The table gives band gaps for 11 crystals of space group C2/m, calculated with LAK in VASP 6.6.1. Relaxation of the structures was done earlier, with PBEsol. Mean atomic masses come from the formulas, not from the calculations.

| crystal | mean atomic mass (u) | band gap (eV) |
|---|---|---|
| Li3Mn3SbO8 | 29.0 | 0.37 |
| Al4Ni3 | 40.6 | 0.00 |
| NaTi2BiO6 | 42.4 | 3.25 |
| ZrTi2MoS8 | 44.9 | 0.00 |
| Li2ScBiS4 | 49.5 | 2.02 |
| LiLa3Au2O6 | 76.1 | 3.19 |
| In2ICl | 98.0 | 1.45 |
| Fe2PdPt | 103.3 | 0.00 |
| YGaInSb3 | 106.5 | 0.00 |
| ZrPdTe4 | 118.0 | 0.00 |
| CdPb5Se6 | 135.2 | 1.28 |

Across these crystals, mean atomic mass and band gap appear unrelated. Averaged over the 3 crystals that contain oxygen, the band gap is 2.27 eV, against 0.59 eV for the rest.